# Band gap and ionisation energy of films that contain indium

The following 11 films that contain indium are listed with their band gap and ionisation energy, as calculated in SIESTA with LDA. All crystal structures come from a prior relaxation with PBEsol.

| crystal | crystal structure | film | band gap (eV) | ionisation energy (eV) |
|---|---|---|---|---|
| InB2P3(100) | Imm2 | 6.8 Å | 0.672 | 5.403 |
| GaInO3(100) | C2/m | 19.0 Å | 1.621 | 6.937 |
| Sc3In2N5(100) | C2/m | 18.6 Å | 0.375 | 3.899 |
| InAlN2(11-20) | R3m | 5.0 Å | 0.535 | 5.135 |
| InSb(110) | zinc blende | 6.9 Å | 0.163 | 4.690 |
| TaInO4(001) | P2/c | 10.3 Å | 2.592 | 6.867 |
| In2AsP(110) | I-42d | 6.3 Å | 0.438 | 5.142 |
| Ga2InP3(100) | I-4m2 | 7.9 Å | 1.023 | 5.240 |
| MgGaInO4(11-20) | R3m | 5.0 Å | 1.546 | 5.987 |
| Al2GaIn2As5(010) | Cm | 4.1 Å | 1.714 | 5.426 |
| AlGaIn2Sb4(11-20) | P3m1 | 11.2 Å | 0.892 | 4.826 |

Band gap ranges from 0.163 eV for InSb(110) to 2.592 eV for TaInO4(001). Band gap and ionisation energy tend to rise together: where band gap is larger, ionisation energy is mostly higher. Compare AlGaIn2Sb4(11-20) and In2AsP(110): band gap 0.892 eV against 0.438 eV, ionisation energy 4.826 eV against 5.142 eV. Here the larger band gap comes with an ionisation energy that is lower. The mean band gap is 1.920 eV among the 3 crystals that contain oxygen and 0.727 eV among the others.